# Reading a table of formation energy and degree of spin polarisation near the Fermi level for crystals of three elements

We calculated the formation energy and degree of spin polarisation near the Fermi level of 10 crystals of three elements with PBEsol, running the calculations in VASP. The table gathers the results. Note the difference in origin: the mean atomic mass follows from the formula, not from the calculations.

| crystal | structure | formation energy (eV/atom) | mean atomic mass (u) | degree of spin polarisation (%) |
|---|---|---|---|---|
| Mn3CuO4 | R-3m | -1.112 | 37 | 52.62 |
| MnCoSi | P6_3/mmc | -0.482 | 47 | 21.98 |
| Sc2InCo | P4/mmm | -0.441 | 66 | 4.52 |
| VCrAs2 | P-3m1 | -0.305 | 63 | 1.58 |
| Fe2Ni3Pt3 | P-4m2 | -0.157 | 109 | 56.93 |
| GaFe6Sn | P4/mmm | -0.041 | 65 | 66.88 |
| Mn2CdSi | P4/mmm | -0.039 | 63 | 39.70 |
| MnCoPt6 | R-3m | 0.049 | 161 | 27.80 |
| Fe5Cu4Pt | P4/mmm | 0.115 | 73 | 58.71 |
| LuFe2Pb2 | I4/mmm | 0.186 | 140 | 10.05 |

For degree of spin polarisation near the Fermi level, the table runs from 1.58 % for VCrAs2 up to 66.88 % for GaFe6Sn. If you look for a link between degree of spin polarisation near the Fermi level and formation energy here, you will not find a clear one. Averaged over the 4 crystals that contain iron, the degree of spin polarisation near the Fermi level is 48.14 %, compared with 24.70 % for the remaining crystals.